The table lists densities of states near the Fermi level for 7 crystals that contain gold, calculated at the RPBE level with GPAW. All crystal structures had been relaxed with PBEsol prior to these calculations. Mean atomic masses are taken from the formulas rather than computed.

```
crystal            mean atomic mass (u)  DOS within 0.2 eV of the Fermi level (states/eV per atom)
InAu2 (P6_3/mmc)                    170                                                        0.2
CeAuSn (P6_3mc)                     152                                                        2.4
BaMnAu2 (P4/mmm)                    147                                                        0.7
AuBiSe2 (P3m1)                      141                                                        0.3
Au2BrCl (Amm2)                      127                                                        0.2
InCoAu (P6_3/mmc)                   124                                                        1.0
AuBiS2 (P3m1)                       118                                                        0.3
```

Mean atomic mass and density of states near the Fermi level show no clear relation in this table.